Point defects in crystals that contain sulfur: maximum gap near the Fermi level and change in volume per atom

Table of maximum gap near the Fermi level and change in volume per atom for 6 point defects in crystals that contain sulfur. The calculations were done in the unnamed code with r2SCAN+rVV10.

```
crystal     crystal structure                      defect  max. gap near the Fermi level (eV)  change in volume (%)
Ge8Se7S                    Pm  Br-doped, cell of 32 atoms                               1.003                  −0.7
SnS2                   P6_3mc  Hf-doped, cell of 24 atoms                               1.024                   0.0
GeSnS3                 P2_1/c  Se-doped, cell of 40 atoms                               1.595                   0.3
InAgS2                  I-42d  Zn-doped, cell of 32 atoms                               0.876                  −2.0
Bi2Te2S                  R-3m  As-doped, cell of 35 atoms                               0.468                  −1.8
CdCuAgSiS4                I-4  Au-doped, cell of 32 atoms                               1.152                  −0.7
```

The maximum gap near the Fermi level of Se-doped GeSnS3 is largest in the table at 1.595 eV, while that of As-doped Bi2Te2S is smallest at 0.468 eV. There is a general tendency for a larger change in volume per atom to come with a larger maximum gap near the Fermi level. Compare Hf-doped SnS2 with Au-doped CdCuAgSiS4: change in volume per atom is 0.0 % and −0.7 %, maximum gap near the Fermi level is 1.024 eV and 1.152 eV. So Hf-doped SnS2 has the larger change in volume per atom but the smaller maximum gap near the Fermi level.